Bulk modulus, volume per atom and longitudinal speed of sound of crystals that contain tellurium

The table below lists the bulk modulus, volume per atom and longitudinal speed of sound of 10 crystals that contain tellurium, calculated with PBE+D3 in CP2K. The mean atomic mass listed in the table follows from the composition and requires no calculation.

```
crystal       structure  bulk modulus (GPa)  mean atomic mass (u)  volume per atom (Å³)  longitudinal speed of sound (km/s)
HgTe           wurtzite                  39                 164.1                35.773                                 2.6
ZnHg2Te3          I-4m2                  43                 141.6                33.221                                 3.0
Hg3TeSeS           P3m1                  46                 140.1                30.174                                 2.8
CdTe           wurtzite                  39                 120.0                35.347                                 3.1
CdTe        zinc blende                  40                 120.0                35.007                                 3.2
AlInCu2Te4          I-4                  53                  97.4                28.939                                 3.8
Cd3TeSeS           P3m1                  48                  96.0                29.494                                 3.5
LiSbTe2            R-3m                  37                  96.0                28.182                                 3.5
Cd5Hg2TeS6          R3m                  53                  91.7                26.971                                 3.6
TeSO6               R-3                 115                  32.0                10.131                                 7.2
```

The longitudinal speed of sound tends to be lower where the mean atomic mass is higher, although the trend is not strict. Not all crystals follow this pattern. The mean atomic mass is higher for AlInCu2Te4 (97.4 u) than for Cd3TeSeS (96.0 u), whereas the longitudinal speed of sound of AlInCu2Te4 (3.8 km/s) is higher than that of Cd3TeSeS (3.5 km/s). The highest longitudinal speed of sound in the table is that of TeSO6, at 7.2 km/s, whereas HgTe, at 2.6 km/s, has the lowest.